### Calculated values of maximum zone-centre phonon frequency without LO shift, volume per atom and density for crystals of space group Cmcm that contain sulfur

Calculations with SevenNet-0 in SevenNet 0.13.0 were carried out for 6 crystals of space group Cmcm that contain sulfur. The resulting maximum zone-centre phonon frequency without LO shift, volume per atom and density are summarized in the table.

```
crystal   max. phonon at Γ, no LO shift (cm⁻¹)  volume per atom (Å³)  density (g/cm³)
CuAgS                                      276                  19.3             5.84
ThRbCuS3                                   308                  26.7             4.94
ThNaCuS3                                   301                  22.9             5.00
ThKCuS3                                    305                  25.5             4.67
ThCuAgS3                                   299                  21.6             6.40
BaSO4                                     1038                  17.6             3.66
```

Across the table, a higher density mostly coincides with a lower maximum zone-centre phonon frequency without LO shift. Counter to the trend, ThRbCuS3 shows a maximum zone-centre phonon frequency without LO shift of 308 cm⁻¹, which is higher than the 305 cm⁻¹ found for ThKCuS3, even though ThRbCuS3 has the higher density (4.94 g/cm³ against 4.67 g/cm³). Values of the density range from 3.66 g/cm³ for BaSO4 to 6.40 g/cm³ for ThCuAgS3. No steady rise or fall in the density is observed when a single element is replaced by its heavier group homologues (ThNaCuS3 5.00 g/cm³, ThKCuS3 4.67 g/cm³, ThRbCuS3 4.94 g/cm³).